# Calculated band gaps of crystals that contain strontium

For 17 crystals that contain strontium, the band gaps were calculated with HSE06@PBE using GPAW. The results are tabulated below. Before these calculations, the structures were relaxed with r2SCAN. No calculation was needed for the mean atomic mass, which followed from the formula.

```
crystal     structure  mean atomic mass (u)  band gap (eV)
Ba3SrZr2O8       Amm2                  57.9           5.05
BaSrCaMoO6      F-43m                  45.7           3.92
Ba3SrHf2O8       Amm2                  70.3           5.25
SrZr2PbO6        Amm2                  57.3           4.95
NaSrHfNbO6      F-43m                  47.8           4.42
Sr3Zr2HfO9     P4/mmm                  51.2           5.28
Sr2ZnP2        I4/mmm                  60.5           1.21
BaSr2Sn3O9     P4/mmm                  54.2           2.88
SrSe        rock salt                  83.3           3.16
Sr2AlBiO6       Fm-3m                  50.7           1.94
Sr2ZrSnO6       Fm-3m                  48.1           5.90
SrI2         fluorite                 113.8           4.04
SrAlSiH          P3m1                  35.9           1.16
SrAgSF         P4/nmm                  61.6           2.31
Sr2WTeO8          I-4                  51.2           4.89
BaSrZr2O6        Cmmm                  50.3           5.04
SrCN2            R-3m                  31.9           4.36
```

Of all entries, Sr2ZrSnO6 gave the largest band gap (5.90 eV) and SrAlSiH the smallest (1.16 eV). In this set, the mean atomic mass did not follow the band gap in any clear way. The mean band gap was 5.24 eV for the 5 crystals that contain zirconium and 3.29 eV for all other entries.

Whether every crystal listed here can be synthesised was not established by the calculations. Some are known only as hypothetical structures.